Using GPAW and r2SCAN, I worked out the work function and density of states near the Fermi level of 10 films that contain indium. The results are gathered in the table. Before these calculations, I had relaxed the crystal structures with PBE.

| crystal | crystal structure | film | work function (eV) | DOS within 0.2 eV of the Fermi level (states/eV per atom) |
|---|---|---|---|---|
| Al3In(0001) | P6_3/mmc | 12.8 Å | 4.042 | 0.41 |
| NaIn2(10-11) | P6/mmm | 5.5 Å | 3.425 | 0.72 |
| In2BiSb(100) | – | 10 Å, Sb at the surface | 4.181 | 0.29 |
| Li3GaIn(11-20) | – | 9 Å, In at the surface | 3.866 | 0.28 |
| Li3In(100) | I4/mmm | 4.2 Å | 3.115 | 0.44 |
| Na3Y3InTl2Ag3(110) | – | 8 Å, Tl at the surface | 3.359 | 0.72 |
| InSe(110) | rock salt | 10.5 Å | 4.484 | 0.37 |
| Na3Y3Zn2InAg3(110) | – | 8 Å, Zn at the surface | 3.166 | 0.79 |
| NaYInAg(110) | P4mm | 10.3 Å | 3.195 | 0.56 |
| Li6Ga2InHg(11-20) | – | 9 Å, Hg at the surface | 3.710 | 0.34 |

The work function and the density of states near the Fermi level largely move against each other: the larger the one, the lower the other, as a rule. The tendency does not hold for InSe(110) compared with Li3GaIn(11-20). Although the work function of InSe(110) is larger (4.484 eV against 3.866 eV), its density of states near the Fermi level, 0.37 states/eV per atom, is higher than the 0.28 states/eV per atom of Li3GaIn(11-20). A second exception involves NaIn2(10-11) and Li3In(100): NaIn2(10-11) has the larger work function (3.425 eV against 3.115 eV), yet its density of states near the Fermi level of 0.72 states/eV per atom is higher than the 0.44 states/eV per atom of Li3In(100). I find Na3Y3Zn2InAg3(110) and NaYInAg(110) close in work function (3.166 eV and 3.195 eV) but well apart in density of states near the Fermi level (0.79 states/eV per atom and 0.56 states/eV per atom).